Here we give the band gap and maximum atomic spin moment for 6 crystals with the cubic perovskite structure that contain fluorine. These are calculated values, obtained with LDA in GPAW.

| crystal | band gap (eV) | max. spin moment of an atom (μB) |
|---|---|---|
| CsMnF3 | 1.1 | 4.43 |
| RbMnF3 | 2.2 | 4.30 |
| CsMoF3 | 0.0 | 1.56 |
| CsTiF3 | 0.0 | 1.44 |
| RbNiF3 | 1.0 | 1.44 |
| TiClF3 | 0.0 | 0.00 |

Crystals with a larger band gap tend to have a larger maximum atomic spin moment as well, though not without exceptions. The rule does not hold for every pair. Although RbNiF3 has the larger band gap (1.0 eV, compared with 0.0 eV for CsMoF3), its maximum atomic spin moment of 1.44 μB is smaller than the 1.56 μB of CsMoF3. It is worth remembering that LDA usually gives band gaps smaller than those measured.